Take 11 crystals with the hcp structure. Their shortest interatomic distance and volume per atom were worked out with r2SCAN in the unnamed code, and that is what the table shows.

```
crystal  shortest distance (Å)  volume per atom (Å³)
Ti                       2.872                 17.30
Cd                       2.962                 22.04
Os                       2.677                 14.02
Ag                       2.904                 17.34
Hf                       3.127                 22.35
Ru                       2.641                 13.49
Ni                       2.454                 10.54
Re                       2.741                 14.70
Be                       2.210                  7.91
Lu                       3.395                 28.99
Y                        3.555                 33.46
```

Of all the crystals here, the shortest interatomic distance is largest for Y (3.555 Å) and smallest for Be (2.210 Å). Here the order by shortest interatomic distance and the order by volume per atom match crystal for crystal.